### Computed maximum zone-centre phonon frequency without LO shift, volume per atom and minimum optical phonon frequency for crystals that contain yttrium

Using UPET 0.3.1, PET-OMAD-S calculations were carried out for 9 crystals that contain yttrium. The table holds their calculated maximum zone-centre phonon frequency without LO shift, volume per atom and minimum optical phonon frequency.

| crystal | structure | max. phonon at Γ, no LO shift (cm⁻¹) | volume per atom (Å³) | min. optical phonon at Γ (cm⁻¹) |
|---|---|---|---|---|
| YTlSe2 | R-3m | 197.53 | 27.8 | 43.5 |
| YNbSi4 | Amm2 | 444.62 | 16.8 | 150.1 |
| YCu5 | P6/mmm | 271.41 | 14.3 | 39.6 |
| Y6AlInN8 | C2/m | 603.18 | 13.3 | -67.3 |
| Y2AlBN4 | Pmm2 | 931.96 | 12.3 | -465.7 |
| Y2Sc4InN7 | Cm | 616.45 | 12.2 | 114.8 |
| YSc2N3 | P-3m1 | 632.91 | 12.2 | 151.9 |
| YPO4 | I4_1/amd | 1027.19 | 11.9 | 109.9 |
| YSc5N6 | P-3m1 | 649.26 | 11.6 | 103.3 |

Across the table, the volume per atom ranged from 11.6 Å³ for YSc5N6 to 27.8 Å³ for YTlSe2. The volume per atom mostly fell as the maximum zone-centre phonon frequency without LO shift rose across the table. Y2AlBN4 and Y2Sc4InN7 went against this tendency. Y2AlBN4 had the higher maximum zone-centre phonon frequency without LO shift (931.96 cm⁻¹ against 616.45 cm⁻¹), yet its volume per atom (12.3 Å³) was larger than that of Y2Sc4InN7 (12.2 Å³). For the 5 entries that contain nitrogen, the mean volume per atom came to 12.3 Å³. For the others it came to 17.7 Å³.

In the phonon table, imaginary frequencies were recorded as negative numbers. Where one appeared, the structure was not stable in this form.